# Calculated band gaps for crystals that contain magnesium

For 8 crystals that contain magnesium, the band gaps were computed at the PBE level with GPAW 26.7.0 with local orbitals. The table gives the results. Structures used here come from earlier relaxations with PBEsol. Unlike the other columns, the mean atomic mass comes from the formula and not from the calculations. Band gaps calculated with PBE are usually smaller than measured ones.

```
crystal              mean atomic mass (u)  band gap (eV)
MgSc2AlAg4 (P4/mmm)                 71.58          0.000
MgScAg2 (Heusler)                   71.25          0.000
Mg3BiAs2P (P-6m2)                   66.10          0.000
Li2MgPb (P6_3/mmc)                  61.35          0.000
MgHf2O5 (Cmcm)                      57.66          4.874
NaMgSb (P4/nmm)                     56.35          1.059
Mg3As2 (Pn-3m)                      44.55          0.564
NaMgAs (P4/nmm)                     40.74          0.995
```

In most pairs of crystals, the one with the higher mean atomic mass has the smaller band gap. An exception appears between MgHf2O5 (mean atomic mass 57.66 u, band gap 4.874 eV) and Mg3As2 (mean atomic mass 44.55 u, band gap 0.564 eV). The mean atomic mass is higher for MgHf2O5, but its band gap is larger.